Crystals that contain aluminium: band gap, mean nearest-neighbour distance and density

We calculated the band gap, mean nearest-neighbour distance and density of 9 crystals that contain aluminium with revTPSS, using VASP, and collected the results in the table below.

```
crystal      structure  band gap (eV)  mean nearest-neighbour distance (Å)  density (g/cm³)
NbAlO4           P-4m2            2.3                               1.9081             5.16
YAl3N4            Cmmm            1.6                               2.0869             4.67
Al2In2AsP3        Amm2            1.4                               2.4398             3.96
Y3AlInN5           R3m            1.0                               2.3322             6.11
Al2Ga2InSb5         Cm            0.6                               2.6762             5.04
Al2SbP             R3m            0.5                               2.4536             3.47
Sc3AlN4           C2/m            0.3                               2.1741             4.19
Al3Ni3Ru2         Pmm2            0.0                               2.4747             7.78
TiTaNbAl5       P4/mmm            0.0                               2.7841             5.91
```

Where the band gap is larger, the mean nearest-neighbour distance is usually smaller. The tendency does not hold for Al2In2AsP3 and Sc3AlN4. With 1.4 eV, Al2In2AsP3 has a larger band gap than Sc3AlN4 (0.3 eV), while its mean nearest-neighbour distance, 2.4398 Å, is larger than that of Sc3AlN4 (2.1741 Å). The range of mean nearest-neighbour distance runs from 1.9081 Å for NbAlO4 up to 2.7841 Å for TiTaNbAl5.